## Calculated maximum atomic spin moments for crystals that contain selenium

This table covers 18 crystals that contain selenium. Its columns give the maximum atomic spin moments. The numbers come from PBE calculations run in GPAW. The crystal structures were relaxed before these calculations. This was done with another method, PBEsol. The mean atomic mass is not a calculated result. It follows directly from the chemical formula.

```
crystal	mean atomic mass (u)	max. spin moment of an atom (μB)
Li2VSe2 (I222)	44.55	1.915
Li2VSe2 (Fmm2)	44.55	2.415
Li2FeP2Se6 (P312)	55.05	3.168
Mn2SeS (P-6m2)	55.23	3.557
Mn3Se2S (C2/m)	59.14	4.033
KCoSe2 (C2/c)	63.99	1.112
Mn3Se2 (P4mm)	64.55	2.416
MnSe (rock salt)	66.95	3.990
MnSe (NiAs type)	66.95	3.779
FeSe (R-3m)	67.41	2.744
MnCdSeS (Cm)	69.59	4.203
VGaCu2Se4 (I-4)	70.46	1.785
InMo4Se8 (F-43m)	86.95	0.003
CrAgTeSe (R3m)	91.61	2.768
Fe3PtTe3Se (P3m1)	103.05	1.735
MnBiSe2I (C2/m)	109.75	4.169
MnPb2TeSe2 (P3m1)	125.81	4.130
FePb2TeSe2 (P3m1)	125.96	3.035
```

Which crystal has the largest maximum atomic spin moment? The answer is MnCdSeS, with 4.203 μB. The smallest maximum atomic spin moment is found for InMo4Se8, with 0.003 μB. Does the mean atomic mass depend on the maximum atomic spin moment here? The table gives no clear sign of it. Let us compare averages. The 8 crystals that contain manganese have a mean maximum atomic spin moment of 3.785 μB. The rest have a mean maximum atomic spin moment of 2.068 μB. The maximum atomic spin moment hardly differs between MnCdSeS (4.203 μB) and MnPb2TeSe2 (4.130 μB). The mean atomic mass differs clearly: 69.59 u for MnCdSeS, 125.81 u for MnPb2TeSe2. Calculations like these cannot tell us whether every one of these crystals can be made. Some of them exist only on paper.